# Crystals of four elements: calculated volume per atom, maximum atomic spin moment and formation energy

The volume per atom, maximum atomic spin moment and formation energy of 8 crystals of four elements were obtained from PBE+U calculations performed with VASP 6.6.1 and are collected in the table. The mean atomic mass is not a result of the calculations but follows directly from the chemical formula.

\begin{tabular}{lrrrrr}
\hline
crystal & structure & volume per atom (Å³) & max. spin moment of an atom (μB) & mean atomic mass (u) & formation energy (eV/atom) \\
\hline
VZnTl2F7 & Ima2 & 16.45 & 1.9 & 59.8 & -2.65 \\
MnNi3Ag4O8 & R-3m & 11.21 & 3.3 & 49.4 & -0.91 \\
BaCr2Mo2O11 & R-3m & 15.65 & 1.8 & 38.1 & -2.12 \\
CaCrInF6 & P321 & 16.62 & 2.9 & 35.7 & -3.16 \\
KVGe3O9 & P-6c2 & 15.12 & 0.0 & 32.3 & -2.16 \\
NiCuSi2O6 & C2/c & 11.08 & 1.8 & 27.4 & -2.34 \\
KMgVF6 & Imma & 15.81 & 1.9 & 25.4 & -3.43 \\
NaMgCrF6 & P321 & 12.28 & 2.9 & 23.7 & -3.32 \\
\hline
\end{tabular}

The maximum atomic spin moment ranges from 0.0 μB for KVGe3O9 to 3.3 μB for MnNi3Ag4O8. No clear relation between the maximum atomic spin moment and the formation energy is apparent in this table. When the crystals are divided according to whether they contain vanadium, mean maximum atomic spin moments of 1.3 μB (for the 3 that do) and 2.5 μB (for the others) are found.